## Table of minimum direct gaps: crystals that contain oxygen

Using VASP at the optB86b-vdW+U level, I obtained the minimum direct gaps of 12 crystals that contain oxygen, as listed below. All structures were first relaxed with PBE, and I used them as they were. The mean atomic mass is not a result of my calculations. It follows directly from the formula.

| crystal | minimum direct gap (eV) | mean atomic mass (u) |
|---|---|---|
| BAsO4 (I-4) | 4.8 | 25 |
| AlAsO4 (I-4) | 4.3 | 28 |
| SiGe3O8 (C2/m) | 1.9 | 31 |
| TiGe3O8 (C2/m) | 2.2 | 33 |
| Ge3SnO8 (C2/m) | 1.0 | 39 |
| Zr2HfTiO8 (Amm2) | 3.4 | 45 |
| ZnSnO3 (C2/m) | 0.9 | 46 |
| HfTiO4 (C2/m) | 3.4 | 48 |
| ZrHfO4 (C2/m) | 4.3 | 56 |
| YTaO4 (P-4m2) | 2.8 | 56 |
| Hf3TiO8 (P4/mmm) | 1.9 | 59 |
| LuTaO4 (P-4m2) | 2.8 | 70 |

The minimum direct gap is largest for BAsO4, with 4.8 eV, and smallest for ZnSnO3, with 0.9 eV. The mean atomic mass and the minimum direct gap do not appear to be related in any clear way here. Split into two groups, the table gives a mean minimum direct gap of 1.7 eV for the 3 crystals that contain germanium and 3.2 eV for all others.